The 9 point defects in crystals that contain indium in the table are listed with their maximum gap near the Fermi level, substitution energy, change in volume per atom and distance to the site's neighbours. These were obtained from calculations with PBEsol in the unnamed code.

| crystal | crystal structure | defect | max. gap near the Fermi level (eV) | substitution energy (eV) | change in volume (%) | mean distance to neighbours (Å) |
|---|---|---|---|---|---|---|
| GaIn3AsP3 | Cm | Cd-doped, cell of 32 atoms | 0.36 | 0.84 | -0.28 | 2.53 |
| Sc2GaIn2N5 | Cm | S-doped, cell of 30 atoms | 1.47 | 1.39 | 5.17 | 2.49 |
| Sc5InN6 | C2/m | S-doped, cell of 24 atoms | 0.57 | 1.18 | 4.13 | 2.43 |
| MgGaInO4 | R3m | Pb-doped, cell of 28 atoms | 1.14 | 2.24 | 2.29 | 2.32 |
| Y3Al2GaIn2N8 | Cm | Zr-doped, cell of 32 atoms | 1.04 | -0.26 | -1.77 | 2.24 |
| Sc3Ga2InN6 | Cm | Zn-doped, cell of 24 atoms | 1.39 | 1.74 | 0.49 | 2.22 |
| ScInSi2O7 | C2 | Zn-doped, cell of 44 atoms | 3.68 | 2.79 | -0.69 | 2.14 |
| BaIn2O4 | P2_1/m | Ga-doped, cell of 28 atoms | 2.19 | -0.27 | -1.93 | 2.08 |
| BaInBO3F2 | P-62c | Si-doped, cell of 48 atoms | 3.08 | 1.37 | 2.53 | 1.60 |

The maximum gap near the Fermi level ranges from 0.36 eV for Cd-doped GaIn3AsP3 to 3.68 eV for Zn-doped ScInSi2O7. The maximum gap near the Fermi level tends to fall as the distance to the site's neighbours rises. Compare S-doped Sc2GaIn2N5 with Zr-doped Y3Al2GaIn2N8: the distance to the site's neighbours is 2.49 Å and 2.24 Å, so S-doped Sc2GaIn2N5 has the larger distance to the site's neighbours. The maximum gap near the Fermi level of S-doped Sc2GaIn2N5 (1.47 eV) is nevertheless larger than that of Zr-doped Y3Al2GaIn2N8 (1.04 eV). For the 4 crystals that contain oxygen, the maximum gap near the Fermi level averages 2.52 eV, compared with 0.97 eV for all others. The defects considered carry no charge, and the reference for exchanged atoms is the pure elements.